We calculate the ionisation energy, electron affinity and mean nearest-neighbour distance of 19 films that contain arsenic. We use r2SCAN+rVV10 and run the calculations in the unnamed plane-wave code. The table below shows the results.

```
crystal	crystal structure	film	ionisation energy (eV)	electron affinity (eV)	mean nearest-neighbour distance (Å)
Co2As2O7(110)	C2/m	5.0 Å	6.355	4.963	1.74
FeAsSe(010)	P2_1/c	14.5 Å	4.765	4.707	2.30
GaInAs2(11-20)	P3m1	10.4 Å	5.265	3.975	2.50
Al4SbAsP2(11-20)	R3m	8.0 Å	5.409	4.211	2.39
ZnSnAsP(010)	Cc	4.1 Å	5.407	4.231	2.38
Al4SbAs3(10-10)	–	14 Å, Sb at the surface	4.662	3.771	2.46
AlAs(10-10)	–	14 Å, As at the surface	5.622	3.810	2.42
Zn2AsBr(11-20)	R3m	6.1 Å	5.661	3.713	2.38
Al5As3P2(11-20)	R3m	8.0 Å	5.785	4.227	2.38
Ga3As2P(100)	I-4m2	6.0 Å	5.332	4.868	2.39
RbPb2AsBr2(11-20)	P-6m2	4.3 Å	4.441	2.870	2.96
Al4As3N(10-10)	–	14 Å, N at the surface	4.964	3.579	2.25
Al4As3P(10-10)	–	14 Å, P at the surface	5.731	3.800	2.39
ZnInAsTe(11-20)	R3m	4.3 Å	5.415	3.455	2.49
BaMg2As2(11-20)	P-3m1	8.9 Å	4.206	2.544	2.75
Mn2As2O7(110)	C2/m	5.2 Å	6.338	4.293	1.75
In6SbAs2P3(10-10)	P31m	6.4 Å	5.400	4.249	2.57
In3SbAsP(100)	Imm2	8.7 Å	4.906	3.998	2.61
NiAsO4(110)	I4_1md	13.2 Å	7.478	7.392	1.80
```

The ionisation energy and the mean nearest-neighbour distance tend to move in opposite directions. A higher ionisation energy usually goes with a smaller mean nearest-neighbour distance. An exception is ZnInAsTe(11-20) against FeAsSe(010). Its ionisation energy is higher (5.415 eV against 4.765 eV), yet its mean nearest-neighbour distance is larger (2.49 Å against 2.30 Å). The 3 crystals that contain oxygen have a mean ionisation energy of 6.724 eV. The others have a mean of 5.186 eV. At the top of the ionisation energy scale stands NiAsO4(110), with 7.478 eV. At the bottom stands BaMg2As2(11-20), with 4.206 eV.